Band gap, mean nearest-neighbour distance, minimum optical phonon frequency and maximum zone-centre phonon frequency without LO shift of crystals that contain magnesium

This brief covers 6 crystals that contain magnesium. Their band gap, mean nearest-neighbour distance, minimum optical phonon frequency and maximum zone-centre phonon frequency without LO shift were calculated with SG4, run in VASP.

```
crystal,structure,band gap (eV),mean nearest-neighbour distance (Å),min. optical phonon at Γ (cm⁻¹),"max. phonon at Γ, no LO shift (cm⁻¹)"
MgGeN2,I-42d,2.58,1.92,248.8,739.8
Ca2MgO3,P-3m1,3.91,2.28,162.8,553.5
MgHfN2,I4_1/amd,0.68,2.18,136.4,564.1
MgCdSeS,Pmm2,1.61,2.50,60.6,334.4
Ba2MgO3,P-3m1,2.00,2.50,43.2,474.0
Mg5ZnTe6,P-31m,0.00,2.90,42.3,295.3
```

The largest mean nearest-neighbour distance belongs to Mg5ZnTe6 and the smallest mean nearest-neighbour distance to MgGeN2. As a tendency, a larger mean nearest-neighbour distance goes with a lower maximum zone-centre phonon frequency without LO shift.